Computed substitution energy and distance to the site's neighbours across point defects in crystals that contain indium

Using SevenNet-0 in SevenNet, the substitution energy and distance to the site's neighbours were calculated for 12 point defects in crystals that contain indium, and the results are tabulated below.

| crystal | crystal structure | defect | substitution energy (eV) | mean distance to neighbours (Å) |
|---|---|---|---|---|
| AlInO3 | R3c | Ge-doped, cell of 40 atoms | 0.55 | 1.9832 |
| InCuO2 | R-3m | Zn-doped, cell of 28 atoms | 0.91 | 2.1545 |
| Al3GaInN5 | R3m | Hg-doped, cell of 40 atoms | 2.81 | 2.1828 |
| ScAlIn2O6 | R3 | Y-doped, cell of 40 atoms | -1.08 | 2.2448 |
| Sc2AlInN4 | C2/m | Zn-doped, cell of 32 atoms | 2.40 | 2.2894 |
| Cs2NaInF6 | Fm-3m | Ca-doped, cell of 40 atoms | -2.94 | 2.3146 |
| GaIn3O6 | R3 | F-doped, cell of 40 atoms | -0.63 | 2.3317 |
| Al4InSb5 | R3m | Si-doped, cell of 30 atoms | 0.76 | 2.4904 |
| InAs | zinc blende | Al-doped, cell of 32 atoms | -0.56 | 2.5076 |
| InAlSb2 | I-42d | Si-doped, cell of 32 atoms | 0.80 | 2.5604 |
| Ga2InAs2P | P3m1 | Cd-doped, cell of 24 atoms | 0.39 | 2.5735 |
| YScIn2N4 | R3m | Ba-doped, cell of 32 atoms | 3.86 | 2.5833 |

The distance to the site's neighbours does not follow the substitution energy in any clear way here. The substitution energy of Ba-doped YScIn2N4 is the highest in the table, at 3.86 eV, and that of Ca-doped Cs2NaInF6 the lowest, at -2.94 eV. The 3 crystals that contain nitrogen have a mean substitution energy of 3.02 eV, against -0.20 eV for the others. The pure elements serve as the reservoir for exchanged atoms, and all defects are neutral.